# Computed maximum zone-centre phonon frequency without LO shift and density for crystals that contain platinum

The maximum zone-centre phonon frequency without LO shift and density of the 18 crystals that contain platinum in the following table are calculated values, obtained with PET-MAD-S 1.6 as implemented in UPET. The mean atomic mass needs no calculation of the crystal and is obtained from the formula alone.

| crystal | structure | max. phonon at Γ, no LO shift (cm⁻¹) | mean atomic mass (u) | density (g/cm³) |
|---|---|---|---|---|
| Cd2Pt | antifluorite | 136.19 | 139.97 | 10.7 |
| Hf4CdPt | C2/m | 166.50 | 170.24 | 13.9 |
| InPt3 | Cu3Au type | 178.05 | 175.01 | 18.0 |
| PtSb2 | Pa-3 | 196.65 | 146.20 | 10.5 |
| Pt5Rh | P4/mmm | 204.30 | 179.72 | 19.7 |
| Nb3AgPtW3 | Pmmm | 231.46 | 141.65 | 14.1 |
| ZnGa8Pt | C222 | 233.10 | 81.82 | 7.3 |
| Hf2NiPtGe2 | P-4m2 | 242.09 | 126.00 | 11.7 |
| Zr5Hf5Pt6 | Amm2 | 256.87 | 157.44 | 13.4 |
| Sr2PtGe3 | P6/mmm | 266.29 | 98.04 | 4.8 |
| PtSi | P2_13 | 294.23 | 111.58 | 12.4 |
| PtPb3S8 | R-3m | 321.02 | 89.43 | 5.9 |
| Pt2SiGe | P2_1/m | 359.64 | 122.72 | 12.9 |
| HfPtSi2 | Pmn2_1 | 373.39 | 107.44 | 11.6 |
| PdPt7Si7Ge | Pm | 381.49 | 108.83 | 11.8 |
| Zr3TiPt4Si4 | Pm | 388.21 | 101.18 | 10.5 |
| Pt2PN3 | P2_1 | 885.88 | 77.19 | 11.7 |
| Rb4PdPtC4 | P-3m1 | 1810.23 | 69.14 | 4.4 |

The maximum zone-centre phonon frequency without LO shift is highest for Rb4PdPtC4, at 1810.23 cm⁻¹, and lowest for Cd2Pt, at 136.19 cm⁻¹. There is a general tendency for the mean atomic mass to be lower in crystals whose maximum zone-centre phonon frequency without LO shift is higher. This is not without exceptions. Pt2SiGe, whose maximum zone-centre phonon frequency without LO shift of 359.64 cm⁻¹ is higher than that of ZnGa8Pt (233.10 cm⁻¹), has a mean atomic mass of 122.72 u, which is higher than the 81.82 u of ZnGa8Pt. A further exception concerns Pt5Rh and Cd2Pt: Pt5Rh has the higher maximum zone-centre phonon frequency without LO shift of the two, 204.30 cm⁻¹ against 136.19 cm⁻¹, yet its mean atomic mass is higher than that of Cd2Pt, with 179.72 u compared with 139.97 u. Although the maximum zone-centre phonon frequency without LO shift of Nb3AgPtW3 (231.46 cm⁻¹) is almost equal to that of ZnGa8Pt (233.10 cm⁻¹), their mean atomic masses differ markedly, at 141.65 u and 81.82 u.